Here are the calculated maximum shift of a host atom and outward shift of the neighbours of 7 nitrogen vacancies. Method: rev-vdW-DF2, run in VASP.

| crystal | crystal structure | defect | max. shift of a host atom (Å) | mean outward shift of neighbours (Å) |
|---|---|---|---|---|
| ScB7N8 | Cm | N vacancy (site 7 of 8), cell of 47 atoms | 0.06 | 0.0 |
| BSbN2 | P-3m1 | N vacancy (next to 3 B), cell of 31 atoms | 0.22 | 0.2 |
| Al2GaBN4 | Pm | N vacancy (next to 4 Al), cell of 31 atoms | 0.10 | 0.0 |
| AlB3N4 | Pm | N vacancy (site 1 of 4), cell of 31 atoms | 0.36 | 0.1 |
| BN | Fmm2 | N vacancy, cell of 23 atoms | 0.11 | -0.1 |
| AgNO2 | Imm2 | N vacancy, cell of 31 atoms | 0.97 | -0.6 |
| ReNCl4 | I4 | N vacancy, cell of 23 atoms | 0.50 | 0.5 |

Of all crystals here, the N vacancy in AgNO2 has the largest maximum shift of a host atom (0.97 Å) and the N vacancy in ScB7N8 the smallest maximum shift of a host atom (0.06 Å). There is no clear trend between outward shift of the neighbours and maximum shift of a host atom among these crystals.